Below are the formation energy and volume per atom of 8 crystals of space group R-3m. All values were calculated with PET-OMat-S using UPET.

```
crystal	formation energy (eV/atom)	volume per atom (Å³)
Na5BrCl4	-1.899	23.97
Al2SbP	-0.145	19.83
TaAlW2Mo4	-0.068	16.02
Al4CoRu	-0.305	15.97
ReW4	0.031	15.96
NbNi	0.129	14.91
CoAu	0.311	14.78
CuW	0.410	14.41
```

On the whole, the formation energy goes down as the volume per atom goes up, although some crystals may not fit the trend. A case that breaks the pattern is Al2SbP next to Al4CoRu. Its volume per atom is larger, 19.83 Å³ compared with 15.97 Å³, and still its formation energy is higher, -0.145 eV/atom compared with -0.305 eV/atom. At the top end of the volume per atom column is Na5BrCl4 (23.97 Å³), and at the bottom end is CuW (14.41 Å³).